Sheets that contain phosphorus: mean nearest-neighbour distance and layer spacing

Values of mean nearest-neighbour distance and layer spacing for 6 sheets that contain phosphorus are given below. They were computed with MACE using MACE-MPA-0+D3(BJ).

| crystal | form | mean nearest-neighbour distance (Å) | layer spacing (Å) |
|---|---|---|---|
| AsPO4 | 2 layers | 1.60 | 4.2893 |
| AgSbP2Se6 | 2 layers | 2.32 | 6.7303 |
| Ge2AsP | 2 layers | 2.40 | 6.4522 |
| ZrTiP2Cl2 | 3 layers | 2.50 | 6.1257 |
| SiP | 2 layers | 2.26 | 6.7541 |
| Ge3As2P | 2 layers | 2.40 | 6.5203 |

No clear dependence of layer spacing on mean nearest-neighbour distance is apparent in these data.